Crystals of two elements, calculated density and volume per atom

I calculated the density and volume per atom for 10 crystals of two elements with MACE-MPA-0, using MACE, and list the results below. I did not calculate the mean atomic mass. It follows from the chemical formula.

| crystal | structure | mean atomic mass (u) | density (g/cm³) | volume per atom (Å³) |
|---|---|---|---|---|
| SiO2 | P6_222 | 20.0 | 2.378 | 13.984 |
| Al5Ni2 | I4/mmm | 36.0 | 4.290 | 13.950 |
| ScP | rock salt | 38.0 | 3.363 | 18.744 |
| Mg2Zn | P-62m | 38.0 | 3.174 | 19.882 |
| Fe5Co | Cmmm | 56.4 | 7.937 | 11.791 |
| NiGe | NiAs type | 65.7 | 7.632 | 14.286 |
| TiSn | P6_3/mmc | 83.3 | 5.221 | 26.488 |
| NbTe | NiAs type | 110.3 | 7.562 | 24.210 |
| Ni4Ir5 | I4/mmm | 132.9 | 16.778 | 13.151 |
| ZrHf3 | Pmm2 | 156.7 | 11.467 | 22.689 |

I see a general tendency for mean atomic mass and density to increase together. TiSn and Fe5Co go against this: TiSn has the higher mean atomic mass of the two (83.3 u against 56.4 u), yet its density is lower (5.221 g/cm³ against 7.937 g/cm³). Despite its heavier atoms, TiSn is less dense than Fe5Co, because its atoms take up more room (26.488 Å³ against 11.791 Å³ per atom). With density equal to mean atomic mass over volume per atom, the volume difference decides the comparison. At the top end of density is Ni4Ir5 with 16.778 g/cm³. At the bottom end is SiO2 with 2.378 g/cm³.